## Crystals that contain arsenic: effective hole mass, density and minimum direct gap

The table lists effective hole mass, density and minimum direct gap for 8 crystals that contain arsenic. All values were calculated at the r2SCAN level with GPAW.

```
crystal         structure  hole mass (mₑ)  density (g/cm³)  minimum direct gap (eV)
ZrCoAs       half-Heusler           1.167            7.641                     2.17
KAs4IO6            P6/mmm           0.945            4.132                     3.51
CaZn2As2            P-3m1           0.181            5.115                     0.88
Tl2SnAs2S6            P-3           1.859            5.077                     1.36
Zr2As2S             P-3m1           0.465            5.010                     1.10
Al3GaSb2As2            Pm           0.223            4.353                     0.71
ScNiAs       half-Heusler           0.274            6.089                     1.37
Al2B3As5               C2           0.238            4.483                     1.94
```

Density ranges from 4.132 g/cm³ for KAs4IO6 to 7.641 g/cm³ for ZrCoAs. Across the listed crystals, density and effective hole mass vary without a clear connection. For CaZn2As2 and Tl2SnAs2S6, density is nearly the same, 5.115 g/cm³ and 5.077 g/cm³. Effective hole mass, at 0.181 mₑ and 1.859 mₑ, is clearly different.